Antimony-doped crystals and their substitution energy and distance to the site's neighbours

For each of 10 antimony-doped crystals, the substitution energy and distance to the site's neighbours were calculated using HSE06 as implemented in the unnamed code, and the results are collected in the following table.

```
crystal	crystal structure	defect	substitution energy (eV)	mean distance to neighbours (Å)
Ti2Sn	P6_3/mmc	Sb-doped, cell of 36 atoms	-0.14	2.906
Zr5Si3	P6_3/mcm	Sb-doped, cell of 48 atoms	0.37	2.991
HfN	rock salt	Sb-doped, cell of 54 atoms	7.69	2.315
Ba2Nb5O9	P4/mmm	Sb-doped, cell of 32 atoms	5.26	2.294
Ga2TeS2	I4_1md	Sb-doped, cell of 40 atoms	1.33	2.629
Cu2GeSe3	Imm2	Sb-doped, cell of 30 atoms	1.76	2.530
LiTaO3	R3c	Sb-doped, cell of 70 atoms	5.58	1.978
CoPtO2	R-3m	Sb-doped, cell of 28 atoms	4.34	1.986
Zn2PN3	Cmc2_1	Sb-doped, cell of 36 atoms	5.82	2.306
Bi2S3O12	C2/c	Sb-doped, cell of 34 atoms	0.70	2.599
```

The values of substitution energy span the interval between -0.14 eV, for Sb-doped Ti2Sn, and 7.69 eV, for Sb-doped HfN. The distance to the site's neighbours and the substitution energy are inversely correlated in this set: a larger distance to the site's neighbours is mostly accompanied by a lower substitution energy. Sb-doped HfN and Sb-doped CoPtO2 provide a counterexample. The distance to the site's neighbours of Sb-doped HfN is larger (2.315 Å against 1.986 Å), but the substitution energy of Sb-doped HfN is higher (7.69 eV against 4.34 eV).